Quantum ESPRESSO calculations with PBE give the mean nearest-neighbour distance, surface energy and band gap of the 15 films that contain bismuth listed here.

```json
[
  {"crystal": "TaSi2BiO8(100)", "crystal structure": "I-4m2", "film": "10.3 Å", "mean nearest-neighbour distance (Å)": 1.736, "surface energy (J/m²)": 0.40, "band gap (eV)": 2.41},
  {"crystal": "LiBiO3(11-20)", "crystal structure": "R-3c", "film": "8.2 Å", "mean nearest-neighbour distance (Å)": 1.973, "surface energy (J/m²)": 1.00, "band gap (eV)": 0.17},
  {"crystal": "LaAl2BiO6(100)", "crystal structure": "I-42m", "film": "8.1 Å", "mean nearest-neighbour distance (Å)": 1.979, "surface energy (J/m²)": 1.08, "band gap (eV)": 2.37},
  {"crystal": "BiS2(001)", "crystal structure": "C2/m", "film": "13.2 Å", "mean nearest-neighbour distance (Å)": 2.423, "surface energy (J/m²)": 0.09, "band gap (eV)": 1.20},
  {"crystal": "Ga2BiP(11-20)", "crystal structure": "R3m", "film": "8.4 Å", "mean nearest-neighbour distance (Å)": 2.483, "surface energy (J/m²)": 0.28, "band gap (eV)": 0.66},
  {"crystal": "LaBiS3(11-20)", "crystal structure": "P3m1", "film": "6.9 Å", "mean nearest-neighbour distance (Å)": 2.640, "surface energy (J/m²)": 0.23, "band gap (eV)": 1.97},
  {"crystal": "NiBi2(001)", "crystal structure": "C2/m", "film": "21.8 Å", "mean nearest-neighbour distance (Å)": 2.685, "surface energy (J/m²)": 0.24, "band gap (eV)": 0.00},
  {"crystal": "ZnHgBiBr(11-20)", "crystal structure": "P3m1", "film": "9.4 Å", "mean nearest-neighbour distance (Å)": 2.693, "surface energy (J/m²)": 0.05, "band gap (eV)": 0.49},
  {"crystal": "Ga2BiSb(11-20)", "crystal structure": "R3m", "film": "6.7 Å", "mean nearest-neighbour distance (Å)": 2.716, "surface energy (J/m²)": 0.39, "band gap (eV)": 0.00},
  {"crystal": "Au3Bi(100)", "crystal structure": "Pmmn", "film": "9.3 Å", "mean nearest-neighbour distance (Å)": 2.842, "surface energy (J/m²)": 0.65, "band gap (eV)": 0.00},
  {"crystal": "PdBi2(001)", "crystal structure": "C2/m", "film": "16.8 Å", "mean nearest-neighbour distance (Å)": 2.851, "surface energy (J/m²)": 0.41, "band gap (eV)": 0.00},
  {"crystal": "SnPbBi2(11-20)", "crystal structure": "P3m1", "film": "5.1 Å", "mean nearest-neighbour distance (Å)": 3.005, "surface energy (J/m²)": 0.28, "band gap (eV)": 0.00},
  {"crystal": "TlBi(110)", "crystal structure": "zinc blende", "film": "12.4 Å", "mean nearest-neighbour distance (Å)": 3.006, "surface energy (J/m²)": 0.20, "band gap (eV)": 0.00},
  {"crystal": "YBi(001)", "crystal structure": "rock salt", "film": "12.7 Å", "mean nearest-neighbour distance (Å)": 3.122, "surface energy (J/m²)": 0.47, "band gap (eV)": 0.00},
  {"crystal": "PbBi(110)", "crystal structure": "P4/mmm", "film": "7.5 Å", "mean nearest-neighbour distance (Å)": 3.448, "surface energy (J/m²)": 0.35, "band gap (eV)": 0.00}
]
```

Among these crystals, LaAl2BiO6(100) shows the highest surface energy and ZnHgBiBr(11-20) the lowest, with 1.08 J/m² and 0.05 J/m². Here the mean nearest-neighbour distance does not follow the surface energy in any evident way.